This table holds the calculated lattice parameter c, formation energy and volume per atom of 8 crystals of space group P-6 that contain germanium. The calculations were done in UPET 0.3.1 at the PET-MAD-S 1.6 level.

| crystal | c (Å) | formation energy (eV/atom) | volume per atom (Å³) |
|---|---|---|---|
| Ge3Sn3P6N2 | 3.8180 | 0.06 | 23.08 |
| SrZrZn6Ge3 | 4.0612 | −0.33 | 17.91 |
| SrHfZn6Ge3 | 4.0306 | −0.27 | 17.77 |
| SrTiZn6Ge3 | 3.9836 | −0.22 | 17.40 |
| Ge3Sn3P2N6 | 3.2457 | 0.18 | 17.34 |
| Hf3Rh3SiGe2 | 3.9067 | −0.99 | 16.06 |
| Pd6SiGe2 | 3.5477 | −0.57 | 14.80 |
| Ge3Sn3N8 | 3.2441 | 0.05 | 14.33 |

In most cases, the crystal with the larger lattice parameter c also has the larger volume per atom. SrHfZn6Ge3 and Ge3Sn3P6N2 go against this tendency. With a lattice parameter c of 4.0306 Å, SrHfZn6Ge3 is above Ge3Sn3P6N2 (3.8180 Å), while the volume per atom of SrHfZn6Ge3, 17.77 Å³, is smaller than that of Ge3Sn3P6N2, 23.08 Å³.